### A comparison of energy above the bulk and work function across single layers

The table below lists the energy above the bulk and work function of 12 single layers, all calculated with PBE+D3(BJ) in VASP.

```
crystal      energy above the bulk (J/m²)  work function (eV)
HfTeS2                                0.5               4.573
AuSe                                  0.5               4.917
AlPd5I2                               0.6               4.413
GeBi2I2                               0.3               4.696
Cu3Bi2                                0.8               4.277
TaFeSe4                               0.5               4.685
CoSe                                  0.7               4.252
WAsBr                                 0.8               4.350
ZrHf2Nb2S10                           0.5               5.702
NbGaSe2S2                             0.4               5.499
NbSnSeS3                              0.4               5.483
ScPd5I2                               0.6               4.457
```

In terms of work function, the table spans from CoSe, at 4.252 eV, up to ZrHf2Nb2S10, at 5.702 eV. In most cases, a crystal with a larger work function than another has a lower energy above the bulk. An example of an exception is provided by ZrHf2Nb2S10 and GeBi2I2. The work function is larger for ZrHf2Nb2S10 (5.702 eV) than for GeBi2I2 (4.696 eV), but the energy above the bulk is higher for ZrHf2Nb2S10, at 0.5 J/m² against 0.3 J/m². The 3 crystals that contain niobium have a mean work function of 5.561 eV, compared with 4.513 eV for the rest.